### Crystals of space group Cmmm and their volume per atom, density of states near the Fermi level, formation energy and density

The table lists the volume per atom, density of states near the Fermi level, formation energy and density of 7 crystals of space group Cmmm. All values were calculated with PBE in Quantum ESPRESSO.

```json
[
  {"crystal": "Mn2AlC2", "volume per atom (Å³)": 9.080, "DOS within 0.2 eV of the Fermi level (states/eV per atom)": 0.7, "formation energy (eV/atom)": 0.40, "density (g/cm³)": 5.88},
  {"crystal": "MnWO4", "volume per atom (Å³)": 11.268, "DOS within 0.2 eV of the Fermi level (states/eV per atom)": 0.3, "formation energy (eV/atom)": -1.89, "density (g/cm³)": 7.44},
  {"crystal": "Fe7Co", "volume per atom (Å³)": 11.496, "DOS within 0.2 eV of the Fermi level (states/eV per atom)": 0.9, "formation energy (eV/atom)": -0.01, "density (g/cm³)": 8.12},
  {"crystal": "TiTaN", "volume per atom (Å³)": 12.985, "DOS within 0.2 eV of the Fermi level (states/eV per atom)": 0.6, "formation energy (eV/atom)": -1.08, "density (g/cm³)": 10.35},
  {"crystal": "TaV", "volume per atom (Å³)": 16.040, "DOS within 0.2 eV of the Fermi level (states/eV per atom)": 1.7, "formation energy (eV/atom)": 0.08, "density (g/cm³)": 12.00},
  {"crystal": "TiW", "volume per atom (Å³)": 16.154, "DOS within 0.2 eV of the Fermi level (states/eV per atom)": 1.4, "formation energy (eV/atom)": -0.01, "density (g/cm³)": 11.91},
  {"crystal": "Ta2Se5", "volume per atom (Å³)": 28.709, "DOS within 0.2 eV of the Fermi level (states/eV per atom)": 0.6, "formation energy (eV/atom)": -0.39, "density (g/cm³)": 6.25}
]
```

Of all crystals here, Mn2AlC2 has the highest formation energy, with 0.40 eV/atom. At the other end is MnWO4, with -1.89 eV/atom. Crystals with a higher formation energy mostly have a higher density of states near the Fermi level as well. An exception is Mn2AlC2. Its formation energy of 0.40 eV/atom is higher than the -0.01 eV/atom of TiW. Its density of states near the Fermi level of 0.7 states/eV per atom is lower than the 1.4 states/eV per atom of TiW.